## Point defects in crystals that contain nitrogen: maximum atomic spin moment, maximum gap near the Fermi level and maximum shift of a host atom

Calculations with PBEsol, performed in VASP 6.6.1, provide the maximum atomic spin moment, maximum gap near the Fermi level and maximum shift of a host atom of 6 point defects in crystals that contain nitrogen, which are shown in the table.

| crystal | crystal structure | defect | max. spin moment of an atom (μB) | max. gap near the Fermi level (eV) | max. shift of a host atom (Å) |
|---|---|---|---|---|---|
| Ca2HN | P-3m1 | H vacancy, cell of 35 atoms | 0.02 | 0.4 | 0.044 |
| GaInN2 | P-4m2 | N interstitial, cell of 33 atoms | 0.28 | 0.4 | 0.730 |
| Sc2AlGaN4 | P3m1 | N interstitial, cell of 33 atoms | 0.26 | 1.2 | 0.240 |
| ScInN2 | P2/m | In vacancy (site 1 of 2), cell of 23 atoms | 0.19 | 1.5 | 0.113 |
| BN | Cmc2_1 | B interstitial, +1% biaxial strain in the (11-20) plane, cell of 33 atoms | 0.33 | 1.6 | 0.732 |
| Al5GaN6 | P31m | N interstitial, cell of 37 atoms | 0.40 | 1.7 | 0.659 |

The maximum gap near the Fermi level and the maximum atomic spin moment tend to rise together: most crystals with a larger maximum gap near the Fermi level also have a larger maximum atomic spin moment. Not every pair follows this rule. With 1.5 eV against 0.4 eV, the In vacancy in ScInN2 has a larger maximum gap near the Fermi level than the N interstitial in GaInN2, but its maximum atomic spin moment is smaller: 0.19 μB compared with 0.28 μB.